For 12 crystals of space group Pmc2_1 I ran CHGNet 0.3.0 calculations in the chgnet package. The table shows the resulting volume per atom, lattice parameter b and density. The mean atomic mass in the table is taken from the formula and is not a calculation result.

```
crystal       volume per atom (Å³)  b (Å)  mean atomic mass (u)  density (g/cm³)
GaAlP2                       20.89   6.74                 39.66              3.2
SrCaC2O6                     12.85   6.49                 24.77              3.2
AlInP2                       23.05   6.89                 50.94              3.7
AlGaAsP                      22.10   6.88                 50.65              3.8
Li2MnFeAs2O8                 11.93   4.97                 28.75              4.0
MgZnO2                       12.34   5.69                 30.42              4.1
GaAlN2                       11.15   5.50                 31.18              4.6
InAlN2                       13.10   5.84                 42.45              5.4
HfTiSi2                      16.16   5.16                 70.63              7.3
Pb2TeSe                      33.95   7.65                155.24              7.6
CoNiGe2                      13.45   5.74                 65.72              8.1
ZrIr2MoSi2                   15.30   7.27                104.63             11.4
```

Pb2TeSe has the largest volume per atom in the table at 33.95 Å³, and GaAlN2 has the smallest volume per atom at 11.15 Å³. Crystals with a larger volume per atom mostly have a larger lattice parameter b as well, though not in every case.

I'd point to HfTiSi2 and SrCaC2O6 as one exception. The volume per atom is 16.16 Å³ for HfTiSi2 and 12.85 Å³ for SrCaC2O6, while the lattice parameter b is 5.16 Å for HfTiSi2 and 6.49 Å for SrCaC2O6, so the lattice parameter b of HfTiSi2 is smaller despite its larger volume per atom. Another exception is GaAlP2: its volume per atom is larger than that of ZrIr2MoSi2 (20.89 Å³ against 15.30 Å³), yet its lattice parameter b is smaller (6.74 Å against 7.27 Å).